Calculated surface energy, band gap and electron affinity for films with (010) faces that contain phosphorus

The following values of surface energy, band gap and electron affinity were obtained by calculation for 11 films with (010) faces that contain phosphorus. All calculations used PBE as implemented in Quantum ESPRESSO 7.5.

| crystal | crystal structure | film | surface energy (J/m²) | band gap (eV) | electron affinity (eV) |
|---|---|---|---|---|---|
| Al2InP3(010) | Imm2 | 12.0 Å | 0.88 | 1.12 | 4.4 |
| AlGa5P6(010) | Cm | 17.5 Å | 0.74 | 1.14 | 4.2 |
| Ca4AsPI2(010) | C2/m | 4.4 Å | 0.54 | 1.56 | 2.5 |
| Ga5AsP4(010) | Cm | 3.9 Å | 0.54 | 1.85 | 3.7 |
| GaAlP2(010) | Pmc2_1 | 6.7 Å | 0.61 | 1.62 | 4.0 |
| AlGaInP3(010) | Cm | 8.0 Å | 0.71 | 1.44 | 4.0 |
| Al2GaInP4(010) | Cm | 9.9 Å | 0.75 | 1.13 | 4.4 |
| AlIn3P4(010) | Cm | 4.1 Å | 0.51 | 1.95 | 3.6 |
| Al3AsP2(010) | Imm2 | 11.8 Å | 0.89 | 1.08 | 4.4 |
| Ga3SbAsP(010) | Cm | 8.2 Å | 0.51 | 1.02 | 3.9 |
| Al2GaAsP2(010) | Imm2 | 5.9 Å | 0.83 | 0.37 | 5.0 |

The data show that a larger electron affinity is usually found alongside a higher surface energy. Compared with Ga3SbAsP(010), Ca4AsPI2(010) has a higher surface energy, 0.54 J/m² against 0.51 J/m². Its electron affinity, however, is smaller: 2.5 eV against 3.9 eV. A mean electron affinity of 4.2 eV is found for the 8 crystals that contain aluminium, and one of 3.4 eV for the others. The electron affinity ranges from 2.5 eV for Ca4AsPI2(010) to 5.0 eV for Al2GaAsP2(010).